Calculated band gap and lattice parameter c for crystals of space group Cmcm that contain nitrogen

This table holds the calculated band gap and lattice parameter c of 7 crystals of space group Cmcm that contain nitrogen. The calculations were done in the unnamed code at the PBE level. The column with the mean atomic mass needs no calculation, since the formula alone determines it.

```json
[
  {"crystal": "Sc3AlGaN5", "mean atomic mass (u)": 30.2, "band gap (eV)": 0.4, "c (Å)": 4.4070},
  {"crystal": "Ca2InN", "mean atomic mass (u)": 52.2, "band gap (eV)": 0.0, "c (Å)": 5.0061},
  {"crystal": "BaCaZnN2", "mean atomic mass (u)": 54.2, "band gap (eV)": 0.8, "c (Å)": 5.4488},
  {"crystal": "YSc2N3", "mean atomic mass (u)": 36.8, "band gap (eV)": 0.5, "c (Å)": 4.6784},
  {"crystal": "YIn2N3", "mean atomic mass (u)": 60.1, "band gap (eV)": 0.5, "c (Å)": 4.9277},
  {"crystal": "YGa2N3", "mean atomic mass (u)": 45.1, "band gap (eV)": 0.7, "c (Å)": 4.7339},
  {"crystal": "YAl2N3", "mean atomic mass (u)": 30.8, "band gap (eV)": 1.8, "c (Å)": 4.5791}
]
```

The largest lattice parameter c in the table belongs to BaCaZnN2, with 5.4488 Å, and the smallest to Sc3AlGaN5, with 4.4070 Å. On the whole, a larger lattice parameter c tends to come with a higher mean atomic mass. Ca2InN and YIn2N3 go against this tendency. With a lattice parameter c of 5.0061 Å, Ca2InN is above YIn2N3 (4.9277 Å), while the mean atomic mass of Ca2InN, 52.2 u, is lower than that of YIn2N3, 60.1 u.